Data set: electronic permittivity, effective electron mass and longitudinal speed of sound of crystals that contain selenium

The data set covers 10 crystals that contain selenium. Their electronic permittivity, effective electron mass and longitudinal speed of sound are computed values, from PBEsol calculations run in the unnamed plane-wave code.

\begin{tabular}{lrrrr}
\hline
crystal & structure & electronic relative permittivity & electron mass (mₑ) & longitudinal speed of sound (km/s) \\
\hline
Mg6SeS5 & P-62m & 5.76 & 0.4 & 6.691 \\
ZnBe3Se4 & P-43m & 6.41 & 0.4 & 5.391 \\
La2HSeSF & P3m1 & 7.11 & 0.4 & 5.078 \\
Mg3ZnSe4 & P-43m & 5.33 & 0.2 & 4.452 \\
MgZnSe2 & Pmc2\_1 & 5.87 & 0.1 & 4.362 \\
LaLuSe3 & Pnma & 8.66 & 0.9 & 3.752 \\
LiAlCd2Se4 & I-42m & 6.17 & 0.2 & 3.740 \\
Ga2CdSe4 & I-4 & 7.79 & 0.1 & 3.456 \\
AlAgSiTe3Se & P1 & 9.94 & 0.5 & 3.362 \\
NaLi2TaSe3S & Cm & 3.03 & 1.5 & 2.234 \\
\hline
\end{tabular}

- Although their longitudinal speed of sound is almost identical, 3.752 km/s for LaLuSe3 and 3.740 km/s for LiAlCd2Se4, the two differ markedly in effective electron mass: 0.9 mₑ against 0.2 mₑ.
- There is no discernible trend connecting longitudinal speed of sound with effective electron mass in this set.
- Splitting the table, the 3 crystals that contain sulfur average 0.8 mₑ in effective electron mass, and the remainder 0.3 mₑ.